## Table of lattice parameter a and band gap, crystals of space group P-42_1m that contain tellurium

This table covers 8 crystals of space group P-42_1m that contain tellurium. The columns give lattice parameter a and band gap, calculated with PBEsol in GPAW 26.7.0.

| crystal | a (Å) | band gap (eV) |
|---|---|---|
| NaLiGa2Te4 | 6.669 | 0.0 |
| YAgTe2 | 6.902 | 0.8 |
| BeTe3 | 7.164 | 0.3 |
| BaTeS2 | 7.227 | 1.2 |
| LiSbTe2 | 7.345 | 0.0 |
| BaTe2S | 7.480 | 0.0 |
| MgTe3 | 7.762 | 0.4 |
| BaTe3 | 7.892 | 0.7 |

Sorting by band gap gives no clear order in the lattice parameter a.